### Results for point defects in crystals that contain silicon: change in volume per atom and density of states near the Fermi level

The table lists change in volume per atom and density of states near the Fermi level for 8 point defects in crystals that contain silicon, calculated with PBE in VASP.

```
crystal      crystal structure                      defect  change in volume (%)  DOS within 0.4 eV of the Fermi level (states/eV per atom)
Ti3IrSi4                    Pm                    6.25% Ga                 0.549                                                      0.574
CoPtSi2                 Pmc2_1                      25% In                 9.023                                                      0.494
Ni5Pt2IrSi4               P3m1                    6.67% Ag                 1.268                                                      0.435
Ni3PtSi4                    R3                      25% Al                 0.359                                                      0.311
Pt3IrSi3Ge                  Pm                    8.33% Ga                 0.902                                                      0.274
Co3Ni2Si10                Immm  Al-doped, cell of 30 atoms                 3.768                                                      0.269
TaSi3C4                   P3m1                     12.5% N                −1.076                                                      0.195
Si5C                      P3m1   P-doped, cell of 24 atoms                 4.711                                                      0.111
```

CoPtSi2 with 25% In has the largest change in volume per atom, at 9.023 %. TaSi3C4 with 12.5% N has the smallest, at −1.076 %. Sorting the entries by density of states near the Fermi level does not produce any clear trend in change in volume per atom.